Fermi velocity and lattice parameter a of crystals with the fluorite structure

For 9 crystals with the fluorite structure we computed the Fermi velocity and lattice parameter a with PW91 in VASP, and the results are collected in the table. We list the mean atomic mass as well, but it is fixed by the formula and not computed in these runs.

```json
[
  {"crystal": "AuSn2", "mean atomic mass (u)": 144.80, "mean Fermi velocity (×10⁵ m/s)": 9.21, "a (Å)": 6.802},
  {"crystal": "NiSi2", "mean atomic mass (u)": 38.29, "mean Fermi velocity (×10⁵ m/s)": 7.01, "a (Å)": 5.453},
  {"crystal": "IrSn2", "mean atomic mass (u)": 143.21, "mean Fermi velocity (×10⁵ m/s)": 7.21, "a (Å)": 6.445},
  {"crystal": "TiS2", "mean atomic mass (u)": 37.33, "mean Fermi velocity (×10⁵ m/s)": 2.32, "a (Å)": 5.992},
  {"crystal": "RuSi2", "mean atomic mass (u)": 52.41, "mean Fermi velocity (×10⁵ m/s)": 5.32, "a (Å)": 5.686},
  {"crystal": "CoSi2", "mean atomic mass (u)": 38.37, "mean Fermi velocity (×10⁵ m/s)": 7.38, "a (Å)": 5.365},
  {"crystal": "SnS2", "mean atomic mass (u)": 60.94, "mean Fermi velocity (×10⁵ m/s)": 3.88, "a (Å)": 6.497},
  {"crystal": "TiSi2", "mean atomic mass (u)": 34.68, "mean Fermi velocity (×10⁵ m/s)": 3.56, "a (Å)": 5.951},
  {"crystal": "CrSi2", "mean atomic mass (u)": 36.06, "mean Fermi velocity (×10⁵ m/s)": 4.00, "a (Å)": 5.669}
]
```

In the Fermi velocity column the two ends are AuSn2 and TiS2: AuSn2 has the highest Fermi velocity with 9.21 ×10⁵ m/s, and TiS2 the lowest Fermi velocity with 2.32 ×10⁵ m/s. Crystals with a higher mean atomic mass tend to have a higher Fermi velocity as well, though this is not a strict rule. The tendency does not hold for SnS2 and NiSi2. The mean atomic mass of SnS2 is higher, 60.94 u compared with 38.29 u, but its Fermi velocity, 3.88 ×10⁵ m/s, is lower than that of NiSi2, 7.01 ×10⁵ m/s.